For 17 films that contain zirconium, we calculated the surface energy and mean nearest-neighbour distance with SevenNet-0, using SevenNet, and the results are collected in the table below.

```
crystal,crystal structure,film,surface energy (J/m²),mean nearest-neighbour distance (Å)
Zr5HfAgAu2(100),Fmm2,4.6 Å,1.37,2.9518
ZrHf3N4(100),Imm2,4.8 Å,2.11,2.1118
Zr3Hf(11-20),P-6m2,7.9 Å,1.55,2.9610
ZrAl3(100),I4/mmm,10.0 Å,1.52,2.8156
ZrNbC2(11-20),R-3m,9.6 Å,2.83,2.1847
ZrTiN2(11-20),P-6m2,9.1 Å,2.03,2.1230
ZrGeO4(101),I4_1/a,13.3 Å,1.30,1.8427
ZrSiO4(001),I4_1/a,13.3 Å,0.82,1.7471
ZrNi4As2(001),P4_2/mnm,9.3 Å,1.32,2.4154
Zr2CN(10-10),R-3m,3.8 Å,2.20,2.1650
Zr2Ti2CrN5(010),Immm,8.7 Å,1.14,2.0666
ZrHfN2(010),C2/m,7.9 Å,2.04,2.1877
ZrTiO4(100),Pmma,3.9 Å,0.59,1.9238
ZrS(110),P4/nmm,7.7 Å,0.41,2.4976
Zr4AlPb(11-20),P-6m2,10.0 Å,1.05,2.9384
CaZrSb2(11-20),R-3m,8.4 Å,0.73,2.9431
Zr2SiGe(010),Pmn2_1,7.0 Å,1.91,2.6696
```

Sorting the crystals by surface energy brings no visible order to their mean nearest-neighbour distance. For the 3 crystals that contain oxygen, the mean surface energy comes to 0.90 J/m², against 1.59 J/m² for all others.